### Minimum direct gaps, calculated for crystals that contain selenium

Calculated values of minimum direct gaps are given for 11 crystals that contain selenium. The calculations used SCAN in VASP 6.6.1. The crystal structures had been relaxed beforehand with PBEsol. The mean atomic mass is not a calculated result but follows from the formula.

```
crystal     structure  minimum direct gap (eV)  mean atomic mass (u)
RbLiSe         P4/nmm                     3.15                  57.1
Mg4TeSe3           Cm                     2.63                  57.7
Al2CdSe4       spinel                     2.05                  68.9
Li2TaNbSe6         R3                     0.95                  76.2
Zn4CdSe5          R3m                     1.35                  76.9
MgZnCd2Se4     P222_1                     1.66                  78.8
ZnCdSe2          P3m1                     1.16                  83.9
HfSe2          rutile                     0.24                 112.1
Pb2SeS           P3m1                     1.34                 131.4
PbSe        rock salt                     0.47                 143.1
Bi3SbTe5Se         Cm                     0.18                 146.6
```

RbLiSe has the largest minimum direct gap (3.15 eV), while Bi3SbTe5Se has the smallest minimum direct gap (0.18 eV). As a tendency, a higher mean atomic mass goes with a smaller minimum direct gap. For MgZnCd2Se4 and Li2TaNbSe6 the order is different: MgZnCd2Se4 has the higher mean atomic mass (78.8 u versus 76.2 u), while its minimum direct gap (1.66 eV) is larger than that of Li2TaNbSe6 (0.95 eV).